For 15 crystals of two elements, the table gives the elastic constant C13, elastic constant C11, volume per atom and elastic constant C44 as calculated with MACE-MPA-0 in MACE.

| crystal | structure | C13 (GPa) | C11 (GPa) | volume per atom (Å³) | C44 (GPa) |
|---|---|---|---|---|---|
| Co7Ni2 | P-31m | 111 | 381.61 | 10.935 | 95 |
| IrO2 | rutile | 193 | 288.21 | 11.110 | 100 |
| MgF2 | rutile | 53 | 120.60 | 11.422 | 55 |
| Fe5Ni4 | I4/mmm | 150 | 269.37 | 11.551 | 100 |
| Fe3Ni2 | R-3m | 83 | 310.87 | 11.677 | 53 |
| VSi2 | I4/mmm | 112 | 271.59 | 12.675 | 143 |
| Cu2Pt3 | P-3m1 | 99 | 196.84 | 15.364 | 29 |
| AlMo | R-3m | 77 | 213.44 | 15.446 | 38 |
| Mg2Co | P6_222 | 38 | 106.23 | 17.166 | 17 |
| TaAs | I4_1md | 122 | 377.66 | 17.453 | 138 |
| In2Ni | I4/mcm | 41 | 136.54 | 18.888 | 28 |
| Mo3Sb2 | R-3m | 71 | 134.37 | 19.208 | 29 |
| Mg3Sn | P6_3/mmc | 31 | 62.18 | 22.774 | 12 |
| Si5Sn | P3m1 | 46 | 127.21 | 22.826 | 31 |
| GeSe | R3m | 24 | 80.88 | 23.513 | 16 |

In the table, the highest elastic constant C44 belongs to VSi2 (143 GPa) and the lowest elastic constant C44 to Mg3Sn (12 GPa). In general, the elastic constant C13 is higher for crystals whose elastic constant C44 is higher. One exception is MgF2, whose elastic constant C44 (55 GPa) is higher than that of Cu2Pt3 (29 GPa) while its elastic constant C13 (53 GPa) is lower than that of Cu2Pt3 (99 GPa).